# Crystals of two elements compared by mean nearest-neighbour distance and density

For 13 crystals of two elements, the table gives mean nearest-neighbour distance and density as calculated with PBEsol in VASP. The mean atomic mass is not a result of the calculations but follows directly from the formula.

```
crystal   structure  mean nearest-neighbour distance (Å)  density (g/cm³)  mean atomic mass (u)
In3Pd    Cu3Au type                                3.077            9.088                112.72
WTe2           Pa-3                                2.717           10.109                146.35
PtRu5         P-3m1                                2.630           14.205                116.74
NiPd       I4_1/amd                                2.594           10.861                 82.56
TlH       rock salt                                2.566           10.098                102.69
NiCu5         P-6m2                                2.494            9.332                 62.74
CoRh         P4/nmm                                2.493           11.161                 80.92
GdFe5        P6/mmm                                2.477            8.923                 72.75
Mo2B         I4/mcm                                2.364            9.379                 67.57
VP2            C2/m                                2.355            4.714                 37.63
SiP2           Pa-3                                2.236            3.243                 30.01
CrS2           Pnnm                                2.232            4.706                 38.71
W4N3         I4/mmm                                2.116           16.834                111.05
```

On the whole, the crystals with a larger mean nearest-neighbour distance are also those with a higher mean atomic mass, with some exceptions. Compare NiCu5 with W4N3: NiCu5 has the larger mean nearest-neighbour distance, 2.494 Å against 2.116 Å, and still its mean atomic mass (62.74 u) is lower than that of W4N3 (111.05 u).